This table lists the transverse speed of sound, shear modulus, formation energy and elastic constant C44 of 12 crystals that contain tellurium, which I calculated with PBEsol in VASP.

| crystal | transverse speed of sound (km/s) | shear modulus (GPa) | formation energy (eV/atom) | C44 (GPa) |
|---|---|---|---|---|
| Bi4Te3 (R-3m) | 1.63 | 23 | -0.16 | 35.1 |
| AgSbTe2 (R-3m) | 1.70 | 22 | -0.08 | 30.5 |
| AlGaCdTe4 (I-4) | 1.78 | 17 | -0.36 | 25.0 |
| ZnPb2Te2S (P-3m1) | 1.51 | 18 | -0.34 | 21.5 |
| Mg2ZnCdTe4 (P-4m2) | 1.74 | 14 | -0.59 | 18.9 |
| Mg2ZnTe3 (I-4m2) | 1.82 | 14 | -0.67 | 18.6 |
| Cd3HgTe3S (R3m) | 1.51 | 14 | -0.34 | 12.6 |
| Cd3Te2S (P3m1) | 1.62 | 15 | -0.42 | 12.4 |
| MgBeCd2Te4 (P3m1) | 1.69 | 15 | -0.41 | 12.3 |
| In2TeS4 (I4/m) | 1.80 | 15 | -0.39 | 8.2 |
| Na3SbTe4 (I-43m) | 1.09 | 6 | -0.48 | 6.6 |
| Cs2HgSnTe4 (I-42m) | 1.11 | 7 | -0.57 | 5.2 |

In this table AgSbTe2 reaches the highest formation energy, -0.08 eV/atom, while Mg2ZnTe3 has the lowest formation energy, -0.67 eV/atom. Most crystals with a higher formation energy also come out with a higher shear modulus. This does not hold for Cd3HgTe3S and Cd3Te2S: Cd3HgTe3S has the higher formation energy of the two, -0.34 eV/atom against -0.42 eV/atom, and still the lower shear modulus, 14 GPa against 15 GPa. The mean formation energy comes to -0.56 eV/atom over the 3 crystals that contain magnesium, and to -0.35 eV/atom over all others.